This entry lists 6 crystals of space group P4_2/nmc together with their mean nearest-neighbour distance, band gap and lattice parameter c, which I obtained from r2SCAN+rVV10 calculations in VASP 6.6.1.

| crystal | mean nearest-neighbour distance (Å) | band gap (eV) | c (Å) |
|---|---|---|---|
| HfO2 | 2.05 | 5.25 | 5.1492 |
| ZrO2 | 2.08 | 4.56 | 5.2000 |
| TiO2 | 1.89 | 2.81 | 5.1360 |
| SnO2 | 2.02 | 1.69 | 5.3505 |
| HfS2 | 2.51 | 0.99 | 6.3888 |
| HfSe2 | 2.64 | 0.44 | 6.7192 |

As a rule, a larger mean nearest-neighbour distance goes with a larger lattice parameter c in this table. HfO2 does not fit this: its mean nearest-neighbour distance is larger than that of SnO2 (2.05 Å against 2.02 Å), yet its lattice parameter c is smaller (5.1492 Å against 5.3505 Å).